### The elastic constant C11, volume per atom and shear modulus of crystals that contain silver

The table below gives the elastic constant C11, volume per atom and shear modulus of 6 crystals that contain silver. All values come from r2SCAN+rVV10 calculations carried out in the unnamed plane-wave code.

| crystal | C11 (GPa) | volume per atom (Å³) | shear modulus (GPa) |
|---|---|---|---|
| InAgSe2 (I-42d) | 64.8 | 27.60 | 12.19 |
| CsAgO (I4/mmm) | 43.0 | 26.21 | 9.77 |
| NaAgSe (P4/nmm) | 76.8 | 21.23 | 20.13 |
| AgAu3O2 (R-3m) | 99.1 | 17.44 | 6.57 |
| InAgO2 (R-3m) | 186.2 | 14.57 | 30.02 |
| Cu3AgO2 (R-3m) | 108.2 | 13.87 | 9.02 |

For the volume per atom, InAgSe2 marks the upper end of the table at 27.60 Å³, and Cu3AgO2 marks the lower end at 13.87 Å³. The volume per atom and the elastic constant C11 largely run against each other: where the volume per atom is larger, the elastic constant C11 is usually lower. One exception concerns InAgSe2 and CsAgO: InAgSe2 has the larger volume per atom, 27.60 Å³ compared with 26.21 Å³, but its elastic constant C11, 64.8 GPa, is higher than the 43.0 GPa of CsAgO.